## Density, volume per atom and maximum atomic spin moment of crystals of space group P-6m2

The table lists the density, volume per atom and maximum atomic spin moment of 9 crystals of space group P-6m2, calculated with PBEsol in VASP.

```
crystal    density (g/cm³)  volume per atom (Å³)  max. spin moment of an atom (μB)
GdZnSi               7.147                  19.4                               6.9
EuAl9PdRh            4.555                  18.4                               6.6
Sc2FeSO3             3.751                  14.3                               3.4
NaMg14V              1.930                  22.3                               2.5
Co2NiRu             10.253                  11.2                               1.3
Nb2CrN3              7.978                   9.7                               1.2
Fe7Co                9.519                   9.8                               0.7
VAlHN2               4.038                   8.8                               0.7
Lu2MoN2O2            9.324                  12.9                               0.6
```

GdZnSi has the largest maximum atomic spin moment in the table, 6.9 μB, and Lu2MoN2O2 the smallest, 0.6 μB. In most pairs of crystals, the one with the larger volume per atom also has the larger maximum atomic spin moment. The trend fails for Lu2MoN2O2 against Nb2CrN3. With the larger volume per atom (12.9 Å³ against 9.7 Å³), Lu2MoN2O2 has the smaller maximum atomic spin moment (0.6 μB against 1.2 μB). The 3 crystals that contain nitrogen average 0.8 μB in maximum atomic spin moment, the others 3.6 μB.